**Values of density of states near the Fermi level, outward shift of the neighbours and defect formation energy in point defects in crystals that contain copper**

For 12 point defects in crystals that contain copper, the density of states near the Fermi level, outward shift of the neighbours and defect formation energy given below were calculated with PBE using VASP 6.6.1.

| crystal | crystal structure | defect | DOS within 0.4 eV of the Fermi level (states/eV per atom) | mean outward shift of neighbours (Å) | defect formation energy (eV) |
|---|---|---|---|---|---|
| Al4CuRh | I422 | Rh vacancy, cell of 23 atoms | 0.417 | -0.05 | 2.73 |
| Cu | fcc | Cu vacancy, cell of 26 atoms | 0.283 | -0.02 | 0.95 |
| Ba2LaTaCu2O8 | P4/mmm | La-on-Ba antisite, cell of 28 atoms | 0.099 | -0.07 | -1.63 |
| Al8Cu3Rh | C2 | Cu vacancy (next to 8 Al and 2 Cu), cell of 35 atoms | 0.384 | -0.05 | 1.00 |
| Cu2MoSnS6 | R3 | Cu vacancy (3-fold site), cell of 29 atoms | 0.418 | -0.02 | 1.18 |
| Al4CuPtIr2 | Pm | Cu-on-Pt antisite, cell of 32 atoms | 0.442 | -0.03 | 1.10 |
| InCu2Ag3 | P-6m2 | Cu-on-In antisite, cell of 24 atoms | 0.298 | -0.08 | -0.57 |
| Cu2SeS | P3m1 | S vacancy (site 1 of 3), cell of 35 atoms | 0.414 | 0.46 | 0.95 |
| Al5Cu3 | Pmm2 | Al-on-Cu antisite (site 1 of 2), cell of 32 atoms | 0.339 | 0.03 | 0.53 |
| Al5CuWMo | Cmmm | Mo-on-W antisite, +1.5% biaxial strain in the (110) plane, cell of 32 atoms | 0.192 | 0.00 | -0.50 |
| MnAl4Cu | I422 | Al-on-Cu antisite, cell of 24 atoms | 0.422 | 0.06 | 0.95 |
| CuPt | P4/mmm | Cu vacancy (next to 12 Cu), cell of 23 atoms | 0.804 | -0.04 | 0.95 |

Knowing the outward shift of the neighbours of one of these crystals gives little indication of its density of states near the Fermi level. Defect energies are stated for neutral defects, with atoms exchanged against the pure elements.